# Table of defect formation energy, density of states near the Fermi level and outward shift of the neighbours for point defects in crystals that contain gallium

Calculations with r2SCAN+rVV10 in the unnamed plane-wave code were carried out for 6 point defects in crystals that contain gallium, and the resulting defect formation energy, density of states near the Fermi level and outward shift of the neighbours are collected in the table.

```
crystal,crystal structure,defect,defect formation energy (eV),DOS within 0.4 eV of the Fermi level (states/eV per atom),mean outward shift of neighbours (Å)
Li2Ga4PtRh,R-3m,"Li vacancy, cell of 31 atoms",0.6,0.328,-0.12
Al3GaIn2As6,C2/m,"Al vacancy (site 2 of 2), cell of 35 atoms",1.2,0.216,-0.10
SrGa2NiPt,P4/nmm,"Ni vacancy, cell of 29 atoms",0.5,0.474,-0.09
ThGa,Pnma,"Th vacancy (site 2 of 2), cell of 31 atoms",2.4,0.823,-0.02
GaFe3Co4,P4/mmm,"Ga-on-Co antisite, cell of 32 atoms",0.9,0.284,0.02
GaGe3BiTe6,R3m,"Te vacancy (site 2 of 6), cell of 32 atoms",1.2,0.296,0.33
```

Of all entries, the Th vacancy in ThGa has the highest density of states near the Fermi level, at 0.823 states/eV per atom, while the Al vacancy in Al3GaIn2As6 has the lowest density of states near the Fermi level, at 0.216 states/eV per atom. The values of density of states near the Fermi level show no clear dependence on defect formation energy here.

Only neutral defects are considered. Their energies are for atoms exchanged with the pure elements.